The table lists the Young's modulus and volume per atom of 11 crystals of three elements, calculated with r2SCAN+D3(BJ) in the unnamed plane-wave code. The column for mean atomic mass followed from the composition alone and did not depend on the calculations.

| crystal | structure | Young's modulus (GPa) | volume per atom (Å³) | mean atomic mass (u) |
|---|---|---|---|---|
| SnTeS | P4_2mc | 27 | 30.971 | 92.79 |
| AsTeS2 | P1 | 12 | 29.360 | 66.66 |
| Cd3TeS2 | I-4m2 | 41 | 27.930 | 88.16 |
| LaIO | P4/nmm | 54 | 26.398 | 93.94 |
| Zr3Se5S | Cm | 59 | 25.105 | 77.84 |
| Ga4Se3S | Cm | 50 | 23.784 | 68.48 |
| YIO | P4/nmm | 58 | 23.661 | 77.27 |
| ZnCdCl4 | C2/m | 32 | 22.905 | 53.27 |
| MoTeSe | P-6m2 | 82 | 22.812 | 100.84 |
| Ga4SeS3 | Cm | 54 | 22.278 | 56.76 |
| La2ReO5 | P4/n | 154 | 14.544 | 68.00 |

The calculations placed La2ReO5 at the top of the range in Young's modulus, with 154 GPa, and AsTeS2 at the bottom, with 12 GPa. The Young's modulus tended to fall as the volume per atom rose. Against this tendency, the volume per atom of LaIO (26.398 Å³) exceeded that of ZnCdCl4 (22.905 Å³), while the Young's modulus of LaIO, at 54 GPa, was higher than that of ZnCdCl4, at 32 GPa. Averaged over the 3 crystals that contain oxygen, the Young's modulus was 89 GPa. The remaining crystals averaged 45 GPa.